11 point defects in crystals that contain calcium, each with its substitution energy, distance to the site's neighbours and change in volume per atom. The numbers come from my PET-OMAD-S calculations in UPET.

| crystal | crystal structure | defect | substitution energy (eV) | mean distance to neighbours (Å) | change in volume (%) |
|---|---|---|---|---|---|
| CaCuO2 | P4/mmm | In-doped, cell of 32 atoms | −0.34 | 2.04 | 2.94 |
| CaN2 | I4/mmm | Sr-doped, cell of 24 atoms | 0.21 | 2.62 | 2.43 |
| Ca4In2N | I4_1/amd | C-doped, cell of 28 atoms | 3.56 | 2.44 | 1.88 |
| CaCu2O3 | Pmmn | Au-doped, cell of 48 atoms | 1.37 | 2.05 | 1.32 |
| CaZn2Sb2 | P-3m1 | Sr-doped, cell of 30 atoms | −0.11 | 3.24 | 1.14 |
| CaPd2Ge2 | I4/mmm | Sr-doped, cell of 25 atoms | 0.08 | 3.31 | 1.07 |
| CaIn2 | P6_3/mmc | Sr-doped, cell of 36 atoms | 0.00 | 3.51 | 0.83 |
| CaSi2 | R-3m | Ga-doped, cell of 48 atoms | 0.20 | 2.47 | 0.55 |
| CaZrPt6 | P4/mmm | Sc-doped, cell of 32 atoms | 0.27 | 2.80 | −0.37 |
| CaHfAs2 | R-3m | W-doped, −0.5% biaxial strain in the (0001) plane, cell of 28 atoms | 3.56 | 2.62 | −0.66 |
| CaNi2As2 | I4/mmm | Si-doped, cell of 25 atoms | −0.18 | 2.28 | −0.88 |

There is no obvious link between the change in volume per atom and the substitution energy in these data. Defect energies are for neutral defects, with atoms exchanged with the pure elements.